### Calculated surface energy, mean nearest-neighbour distance and band gap of films that contain barium

I used VASP with r2SCAN to calculate the surface energy, mean nearest-neighbour distance and band gap of 11 films that contain barium. The table collects the results.

```
crystal          crystal structure    film  surface energy (J/m²)  mean nearest-neighbour distance (Å)  band gap (eV)
BaGeO3(001)             P2_12_12_1  19.3 Å                  0.420                                 1.93           4.03
BaCSNCl(010)                P2_1/m   9.3 Å                  0.308                                 1.96           4.51
Ba2Li2CS(11-20)              P-6m2   4.1 Å                  0.371                                 2.43           0.00
BaCu2As2(101)               I4/mmm   3.9 Å                  0.651                                 2.53           0.00
BaRh2As2(101)               I4/mmm  11.5 Å                  0.844                                 2.58           0.00
BaCdAsF(100)                P4/nmm   6.6 Å                  0.715                                 2.61           0.90
BaMgSi(100)                 P4/nmm   4.6 Å                  0.597                                 2.84           0.49
BaAu2Sn2(100)               P4/nmm   7.1 Å                  0.698                                 2.93           0.00
BaSn5(11-20)                P6/mmm  10.7 Å                  0.366                                 3.11           0.00
BaCl2(111)                fluorite  12.5 Å                  0.216                                 3.16           6.09
Ba2Bi(100)                  I4/mmm  10.4 Å                  0.380                                 3.56           0.00
```

I see no clear relation between the band gap and the mean nearest-neighbour distance in this table.